The table below lists the mean nearest-neighbour distance and surface energy of 12 films that contain germanium, as they were calculated with PET-MAD-S 1.6 in UPET 0.3.1.

| crystal | crystal structure | film | mean nearest-neighbour distance (Å) | surface energy (J/m²) |
|---|---|---|---|---|
| GeTe(100) | rock salt | 18.0 Å | 2.7824 | 0.06 |
| Ag2GeS3(100) | Cmc2_1 | 11.7 Å | 2.2972 | 0.17 |
| Pd2SiGe(100) | P2_1 | 14.8 Å | 2.4657 | 0.73 |
| Y2AlGe2Sn(100) | C2/m | 20.8 Å | 2.8274 | 1.28 |
| MgGeN2(11-20) | P3m1 | 6.4 Å | 1.8430 | 1.30 |
| ZrTiSi2Ge2(100) | C2 | 8.7 Å | 2.5760 | 1.40 |
| HfPtGe2(100) | Pmn2_1 | 5.7 Å | 2.5956 | 1.45 |
| Ti2Si3Ge(100) | C2 | 4.2 Å | 2.4755 | 1.46 |
| WMoSi2Ge2(100) | C2/m | 16.2 Å | 2.5881 | 1.64 |
| HfVGe(001) | I4/mmm | 21.6 Å | 2.6411 | 1.92 |
| TiPdGe(10-10) | P-62m | 9.6 Å | 2.5393 | 1.93 |
| RhGe(100) | Pnma | 8.6 Å | 2.4312 | 2.04 |

The mean nearest-neighbour distance and the surface energy did not show any clear connection here. With a mean nearest-neighbour distance of 2.4657 Å for Pd2SiGe(100) and 2.4312 Å for RhGe(100), the two were almost equal in this respect, yet their surface energy differed clearly, at 0.73 J/m² against 2.04 J/m². Among the crystals of the table, Y2AlGe2Sn(100) had the largest mean nearest-neighbour distance, at 2.8274 Å, and MgGeN2(11-20) the smallest, at 1.8430 Å.